**Computed maximum shift of a host atom and defect formation energy for point defects in crystals that contain hafnium**

Each row of the table is one of 9 point defects in crystals that contain hafnium, and the columns give the maximum shift of a host atom and defect formation energy. These values were obtained by calculation with MACE-MPA-0+D3(BJ) in MACE 0.3.16.

```
crystal     crystal structure                                               defect  max. shift of a host atom (Å)  defect formation energy (eV)
HfGeO4                   Cmmm  O vacancy (next to 1 Ge and 2 Hf), cell of 23 atoms                          0.522                           5.5
ZrHf3O8                 I-42m                    Zr interstitial, cell of 25 atoms                          0.477                           4.6
HfTiCl8                    P2           Cl vacancy (site 3 of 4), cell of 29 atoms                          0.640                           2.2
Ba3HfTi2O9               Pmm2    Hf-on-Ba antisite (site 2 of 2), cell of 30 atoms                          0.232                           1.6
HfS2                CdI2 type                     S interstitial, cell of 28 atoms                          1.046                           1.3
HfO2                 P4_2/mnm                          O vacancy, cell of 23 atoms                          0.192                           0.8
ZrHf2Se6                 C2/m                  Zr-on-Hf antisite, cell of 27 atoms                          0.028                           0.1
ZrHfTi2S8                P3m1                     H interstitial, cell of 37 atoms                          0.202                          -0.2
Hf2SeS3                  P3m1                    Hf interstitial, cell of 25 atoms                          0.192                          -1.9
```

In this table, defect formation energy and maximum shift of a host atom tend to move in the same direction, with a higher defect formation energy in most cases pairing with a larger maximum shift of a host atom. Not every pair follows this rule. The Zr interstitial in ZrHf3O8 has a higher defect formation energy than the S interstitial in HfS2 (4.6 eV against 1.3 eV), yet its maximum shift of a host atom is smaller: 0.477 Å against 1.046 Å.

Splitting the table helps here. Crystals that contain oxygen, 4 in all, average 3.1 eV in defect formation energy, and the rest average 0.3 eV. The highest defect formation energy belongs to the O vacancy in HfGeO4 (5.5 eV), the lowest to the Hf interstitial in Hf2SeS3 (-1.9 eV). These are neutral defects. Their energies are for exchanging atoms with the pure elements.